For 12 crystals that contain phosphorus we calculated elastic constant C11 and Young's modulus with SevenNet-l3i5, using SevenNet, and collected the results in the table.

| crystal | structure | C11 (GPa) | Young's modulus (GPa) |
|---|---|---|---|
| V6AlP | Pm-3 | 229.4 | 133.89 |
| Zn2AlInP2S2 | R3m | 101.8 | 73.17 |
| Al2SbP | P-4m2 | 102.6 | 76.66 |
| Nb4BPO2 | P-3m1 | 310.1 | 187.68 |
| Ga4SbAs2P | R3m | 103.7 | 74.59 |
| GaB3Sb2P2 | R3m | 174.0 | 135.29 |
| AlGaInP3 | P3m1 | 114.8 | 90.80 |
| Y4PSe3 | Pm-3m | 190.6 | 86.00 |
| MnCoP | P-62m | 241.9 | 175.11 |
| Ca3TiP2C | P-6m2 | 80.7 | 45.50 |
| Nb5P6 | P6_3/mcm | 178.9 | 130.85 |
| Y4PTe3 | Pm-3m | 149.5 | 62.72 |

In most pairs, the crystal with the higher Young's modulus also has the higher elastic constant C11. An exception appears with Al2SbP (Young's modulus 76.66 GPa, elastic constant C11 102.6 GPa) and Y4PTe3 (Young's modulus 62.72 GPa, elastic constant C11 149.5 GPa): the crystal with the higher Young's modulus, Al2SbP, has the lower elastic constant C11. Of all entries, Nb4BPO2 has the highest Young's modulus (187.68 GPa) and Ca3TiP2C the lowest Young's modulus (45.50 GPa).